### A table of density of states near the Fermi level and maximum atomic spin moment for films that contain iron

In this example we computed the density of states near the Fermi level and maximum atomic spin moment of 9 films that contain iron. Every calculation used PW91 and was run in GPAW. Before these calculations, the crystal structures had been relaxed with PBE.

| crystal | crystal structure | film | DOS within 0.2 eV of the Fermi level (states/eV per atom) | max. spin moment of an atom (μB) |
|---|---|---|---|---|
| Ga2Fe5B3(001) | – | 7 Å, Ga at the surface | 0.68 | 1.8 |
| KFe2As2(101) | I4/mmm | 7.2 Å | 0.79 | 2.1 |
| FeB(001) | – | 7 Å, B at the surface | 0.81 | 1.7 |
| Fe4Ag(111) | – | 8 Å, Ag at the surface | 0.85 | 2.6 |
| FeMo2(001) | – | 13 Å, Mo at the surface | 0.92 | 2.2 |
| FeCo(100) | C2/m | 8.5 Å | 0.98 | 2.9 |
| Fe4Ni(111) | – | 8 Å, Ni at the surface | 1.01 | 2.7 |
| FeReMo(001) | – | 13 Å, Re at the surface | 1.01 | 2.2 |
| MnFe4(111) | – | 8 Å, Mn at the surface | 1.38 | 3.8 |

- The maximum atomic spin moment was largest for MnFe4(111) at 3.8 μB and smallest for FeB(001) at 1.7 μB.
- As a rule, a higher density of states near the Fermi level went along with a larger maximum atomic spin moment in this table. The rule was a tendency, and it had exceptions.
- Not all crystals followed this. Compared with Fe4Ag(111), FeReMo(001) had a higher density of states near the Fermi level, 1.01 states/eV per atom against 0.85 states/eV per atom, and still a smaller maximum atomic spin moment, 2.2 μB against 2.6 μB.